Calculated surface energy, work function, density of states near the Fermi level and mean nearest-neighbour distance for films with (11-20) faces that contain silicon

What this table holds is the surface energy, work function, density of states near the Fermi level and mean nearest-neighbour distance of 13 films with (11-20) faces that contain silicon. None of it is measured: every value comes from PBEsol calculations run in VASP 6.6.1.

```json
[
  {"crystal": "TaSi2C3(11-20)", "crystal structure": "P3m1", "film": "4.7 Å", "surface energy (J/m²)": 2.37, "work function (eV)": 4.62, "DOS within 0.2 eV of the Fermi level (states/eV per atom)": 0.279, "mean nearest-neighbour distance (Å)": 1.8616},
  {"crystal": "WSiC2(11-20)", "crystal structure": "P3m1", "film": "7.7 Å", "surface energy (J/m²)": 2.25, "work function (eV)": 4.64, "DOS within 0.2 eV of the Fermi level (states/eV per atom)": 0.349, "mean nearest-neighbour distance (Å)": 1.8886},
  {"crystal": "TaSiC2(11-20)", "crystal structure": "P3m1", "film": "9.6 Å", "surface energy (J/m²)": 2.08, "work function (eV)": 4.03, "DOS within 0.2 eV of the Fermi level (states/eV per atom)": 0.299, "mean nearest-neighbour distance (Å)": 1.9095},
  {"crystal": "Co2NiSi6(11-20)", "crystal structure": "P-3m1", "film": "5.6 Å", "surface energy (J/m²)": 1.90, "work function (eV)": 4.90, "DOS within 0.2 eV of the Fermi level (states/eV per atom)": 0.519, "mean nearest-neighbour distance (Å)": 2.2826},
  {"crystal": "Ni2MoSi3(11-20)", "crystal structure": "R3m", "film": "5.6 Å", "surface energy (J/m²)": 2.06, "work function (eV)": 4.59, "DOS within 0.2 eV of the Fermi level (states/eV per atom)": 0.814, "mean nearest-neighbour distance (Å)": 2.2956},
  {"crystal": "CoNi2Si6(11-20)", "crystal structure": "P-3m1", "film": "7.6 Å", "surface energy (J/m²)": 1.61, "work function (eV)": 4.95, "DOS within 0.2 eV of the Fermi level (states/eV per atom)": 0.272, "mean nearest-neighbour distance (Å)": 2.2985},
  {"crystal": "NiPdSi4(11-20)", "crystal structure": "R-3m", "film": "3.9 Å", "surface energy (J/m²)": 1.23, "work function (eV)": 4.49, "DOS within 0.2 eV of the Fermi level (states/eV per atom)": 0.370, "mean nearest-neighbour distance (Å)": 2.3552},
  {"crystal": "IrRuSi4(11-20)", "crystal structure": "R-3m", "film": "7.6 Å", "surface energy (J/m²)": 1.58, "work function (eV)": 4.89, "DOS within 0.2 eV of the Fermi level (states/eV per atom)": 0.481, "mean nearest-neighbour distance (Å)": 2.3975},
  {"crystal": "SiGe2Pb(11-20)", "crystal structure": "P3m1", "film": "6.3 Å", "surface energy (J/m²)": 0.70, "work function (eV)": 4.89, "DOS within 0.2 eV of the Fermi level (states/eV per atom)": 0.519, "mean nearest-neighbour distance (Å)": 2.4976},
  {"crystal": "GdZnSi(11-20)", "crystal structure": "P-6m2", "film": "6.1 Å", "surface energy (J/m²)": 1.57, "work function (eV)": 4.03, "DOS within 0.2 eV of the Fermi level (states/eV per atom)": 0.678, "mean nearest-neighbour distance (Å)": 2.5752},
  {"crystal": "CaSi2(11-20)", "crystal structure": "CdI2 type", "film": "7.7 Å", "surface energy (J/m²)": 0.89, "work function (eV)": 3.91, "DOS within 0.2 eV of the Fermi level (states/eV per atom)": 0.368, "mean nearest-neighbour distance (Å)": 2.6309},
  {"crystal": "SrAlSi(11-20)", "crystal structure": "P-6m2", "film": "8.5 Å", "surface energy (J/m²)": 1.04, "work function (eV)": 3.81, "DOS within 0.2 eV of the Fermi level (states/eV per atom)": 0.498, "mean nearest-neighbour distance (Å)": 2.7179},
  {"crystal": "SiSn(11-20)", "crystal structure": "NiAs type", "film": "7.6 Å", "surface energy (J/m²)": 0.74, "work function (eV)": 4.48, "DOS within 0.2 eV of the Fermi level (states/eV per atom)": 0.528, "mean nearest-neighbour distance (Å)": 2.7393}
]
```

If you sort by mean nearest-neighbour distance, the surface energies tend to drop as you go, so a larger mean nearest-neighbour distance mostly goes with a lower surface energy. An exception is SrAlSi(11-20): its mean nearest-neighbour distance is larger than that of SiGe2Pb(11-20) (2.7179 Å against 2.4976 Å), yet its surface energy is higher (1.04 J/m² against 0.70 J/m²). The 3 crystals that contain carbon have a mean surface energy of 2.23 J/m², while the others average 1.33 J/m². If you run down the column, TaSi2C3(11-20) has the highest surface energy at 2.37 J/m², and SiGe2Pb(11-20) has the lowest at 0.70 J/m².